# Summary of Debye temperature, band gap and isotopically pure lattice thermal conductivity at 300 K for crystals that contain selenium

Listed here are 6 crystals that contain selenium with their Debye temperature, band gap and isotopically pure lattice thermal conductivity at 300 K, all calculated at the PBEsol level using GPAW 26.7.0.

```
crystal  structure  elastic Debye temperature (K)  band gap (eV)  lattice thermal conductivity at 300 K, single isotopes (W/(m K))
Be2SeS       I-42d                          545.9           2.62                                                              74.4
MgSe     rock salt                          391.8           1.78                                                              12.4
CaSe     rock salt                          334.8           1.90                                                              16.5
GeSe           R3m                          293.2           0.27                                                               4.1
ZnSe      wurtzite                          271.1           1.30                                                              17.4
Cd2SeS       P-4m2                          199.3           0.69                                                              10.1
```

Be2SeS has the highest Debye temperature in the table (545.9 K), and Cd2SeS the lowest Debye temperature (199.3 K). On the whole, the band gap is larger where the Debye temperature is higher. One exception is MgSe, whose Debye temperature of 391.8 K is higher than the 334.8 K of CaSe, whilst its band gap, 1.78 eV, is smaller than 1.90 eV. Calculated with PBEsol, band gaps generally come out smaller than measured ones.